Exercise: comparing elastic constant C13, elastic constant C11 and elastic constant C33 across crystals of space group R3m

Here are 8 crystals of space group R3m together with their elastic constant C13, elastic constant C11 and elastic constant C33. These values are calculated, not measured: the method is PET-OMAD-S, and the program is UPET 0.3.1. Note the difference in kind here: the mean atomic mass comes from the formula alone, not from the calculations.

| crystal | C13 (GPa) | C11 (GPa) | mean atomic mass (u) | C33 (GPa) |
|---|---|---|---|---|
| MgReAs2 | 43.30 | 121.53 | 90.1 | 59.57 |
| GeSnPbC | 46.07 | 111.21 | 102.6 | 75.07 |
| Hg2SeS | 38.29 | 77.60 | 128.1 | 85.40 |
| Cd2SeS | 39.85 | 80.52 | 84.0 | 86.38 |
| Zn4CdTe5 | 28.23 | 77.16 | 101.2 | 86.77 |
| Ge4SeS7 | 24.31 | 110.01 | 49.5 | 121.54 |
| Zn2SeS | 40.71 | 118.10 | 60.4 | 125.90 |
| ZrSiGeC | 82.01 | 153.16 | 51.0 | 162.44 |

The elastic constant C13 ranges from 24.31 GPa for Ge4SeS7 up to 82.01 GPa for ZrSiGeC. As a rule, elastic constant C13 and elastic constant C11 move together in this table. A higher elastic constant C13 tends to come with a higher elastic constant C11, though not in every case.

An exception appears with Hg2SeS and Ge4SeS7. Although Hg2SeS has the higher elastic constant C13 (38.29 GPa against 24.31 GPa), its elastic constant C11 of 77.60 GPa is lower than the 110.01 GPa of Ge4SeS7. Going down the group in the series Zn2SeS 40.71 GPa, Cd2SeS 39.85 GPa, Hg2SeS 38.29 GPa, the elastic constant C13 drops steadily from one crystal to the next.